## Crystals of space group P-4m2: computed density, mean nearest-neighbour distance and band gap

The table below gives the density, mean nearest-neighbour distance and band gap of 8 crystals of space group P-4m2, all calculated with HSE06 in the unnamed plane-wave code.

\begin{tabular}{lrrr}
\hline
crystal & density (g/cm³) & mean nearest-neighbour distance (Å) & band gap (eV) \\
\hline
TiAl2W5 & 13.832 & 2.5449 & 0.00 \\
In2Cu2SnSb & 7.470 & 2.7803 & 0.00 \\
In2Ni2SnSb & 8.197 & 2.6699 & 0.00 \\
HgPbTe2 & 6.621 & 2.9384 & 0.46 \\
B2AsN & 4.875 & 1.7716 & 0.65 \\
HgPbSe2 & 6.789 & 2.7647 & 0.76 \\
HgPbS2 & 6.396 & 2.6528 & 1.21 \\
GeSnC2 & 6.480 & 2.0597 & 2.01 \\
\hline
\end{tabular}

With one element replaced by the next down its group, the band gap falls throughout: HgPbS2 1.21 eV, HgPbSe2 0.76 eV, HgPbTe2 0.46 eV. There is a tendency for the band gap to be smaller in crystals whose density is higher. Not every pair follows the tendency. GeSnC2 has a higher density than B2AsN (6.480 g/cm³ against 4.875 g/cm³), yet its band gap of 2.01 eV is larger than the 0.65 eV of B2AsN.